Change in volume per atom, distance to the site's neighbours, substitution energy and density of states near the Fermi level of copper-doped crystals that contain silicon

This entry records change in volume per atom, distance to the site's neighbours, substitution energy and density of states near the Fermi level for 8 copper-doped crystals that contain silicon. None of the values are measured: each comes from a PBE calculation in VASP.

| crystal | crystal structure | defect | change in volume (%) | mean distance to neighbours (Å) | substitution energy (eV) | DOS within 0.4 eV of the Fermi level (states/eV per atom) |
|---|---|---|---|---|---|---|
| SrZnPdSi2 | I-4m2 | Cu-doped, cell of 25 atoms | -0.587 | 2.45 | -0.02 | 0.348 |
| NaAlSi | Cmme | Cu-doped, −1% biaxial strain in the (110) plane, cell of 24 atoms | -0.238 | 2.47 | 0.67 | 0.223 |
| Co2NiSiGe | P-6m2 | Cu-doped, +1.5% biaxial strain in the (0001) plane, cell of 30 atoms | -0.151 | 2.45 | 0.84 | 0.878 |
| NiMoSi | half-Heusler | Cu-doped, cell of 24 atoms | 0.512 | 2.46 | 1.48 | 1.004 |
| CoSi2 | fluorite | Cu-doped, cell of 24 atoms | 1.264 | 2.40 | 1.45 | 0.285 |
| Co3NiSi8 | Pmmm | Cu-doped, cell of 24 atoms | 1.346 | 2.40 | 1.71 | 0.211 |
| CoNi2RuSi8 | P2/m | Cu-doped, cell of 24 atoms | 1.366 | 2.43 | 1.50 | 0.277 |
| CoNi3Si8 | Pmmm | Cu-doped, cell of 24 atoms | 1.732 | 2.40 | 1.90 | 0.257 |

Substitution energy runs from -0.02 eV for Cu-doped SrZnPdSi2 up to 1.90 eV for Cu-doped CoNi3Si8. On the whole, crystals with a higher substitution energy also have a larger change in volume per atom. The tendency is not without exceptions.

Cu-doped NiMoSi goes against this: its substitution energy is higher than that of Cu-doped CoSi2 (1.48 eV against 1.45 eV), yet its change in volume per atom is smaller (0.512 % against 1.264 %). The 5 crystals that contain nickel have a mean substitution energy of 1.49 eV, against 0.70 eV for the others.

All defects are taken as neutral. Defect energies refer to exchange of atoms with the pure elements.